For 15 crystals of four elements, the longitudinal speed of sound, transverse speed of sound and maximum zone-centre phonon frequency without LO shift are given in the following table. The values were obtained from calculations with MACE-MPA-0 in MACE 0.3.16.

| crystal | structure | longitudinal speed of sound (km/s) | transverse speed of sound (km/s) | max. phonon at Γ, no LO shift (cm⁻¹) |
|---|---|---|---|---|
| LuScSi2O7 | C2 | 7.18 | 3.826 | 1064.5 |
| Li2TaSbO6 | P4/m | 6.85 | 4.064 | 822.9 |
| Ba3ZrHf2O9 | P4/mmm | 6.16 | 3.546 | 735.8 |
| LaTi2AgO6 | P4/mmm | 7.09 | 3.695 | 731.2 |
| TaV2CN2 | Amm2 | 7.37 | 3.747 | 586.6 |
| LaScCO | R3m | 5.83 | 3.292 | 513.2 |
| LiNbSO | Pmm2 | 5.52 | 2.629 | 413.7 |
| GaIn2As2P | Imm2 | 4.35 | 2.299 | 309.1 |
| TiPtSiGe | Pmn2_1 | 4.79 | 2.377 | 298.3 |
| MnFeNiCu | Pmmm | 5.61 | 3.087 | 271.0 |
| Ti3VSi4Ge4 | Imm2 | 5.70 | 3.141 | 270.0 |
| MnFe2Co3Ni6 | Pmm2 | 6.02 | 3.330 | 259.2 |
| Ta2Co11NiMo2 | Amm2 | 5.81 | 3.101 | 257.1 |
| BaPdSiGe2 | I4mm | 4.09 | 2.210 | 255.8 |
| Fe3CoNi5Pd3 | Pmm2 | 5.70 | 3.076 | 244.3 |

The lowest maximum zone-centre phonon frequency without LO shift in this set, 244.3 cm⁻¹, belongs to Fe3CoNi5Pd3, and the highest maximum zone-centre phonon frequency without LO shift, 1064.5 cm⁻¹, belongs to LuScSi2O7. A higher maximum zone-centre phonon frequency without LO shift mostly goes with a higher transverse speed of sound in this table, but not in every case. The trend does not hold everywhere. Compared with MnFe2Co3Ni6, LiNbSO has a higher maximum zone-centre phonon frequency without LO shift (413.7 cm⁻¹ against 259.2 cm⁻¹), but its transverse speed of sound is lower (2.629 km/s against 3.330 km/s). A further exception is found for GaIn2As2P and Ta2Co11NiMo2. The higher maximum zone-centre phonon frequency without LO shift is held by GaIn2As2P (309.1 cm⁻¹ against 257.1 cm⁻¹), yet its transverse speed of sound is lower: 2.299 km/s compared with 3.101 km/s for Ta2Co11NiMo2. If Ta2Co11NiMo2 is compared with BaPdSiGe2, almost equal values of maximum zone-centre phonon frequency without LO shift are found, 257.1 cm⁻¹ and 255.8 cm⁻¹. The transverse speed of sound is clearly different, though: 3.101 km/s and 2.210 km/s. The 6 crystals that contain oxygen have a mean maximum zone-centre phonon frequency without LO shift of 713.5 cm⁻¹. For the others, a mean of 305.7 cm⁻¹ is found.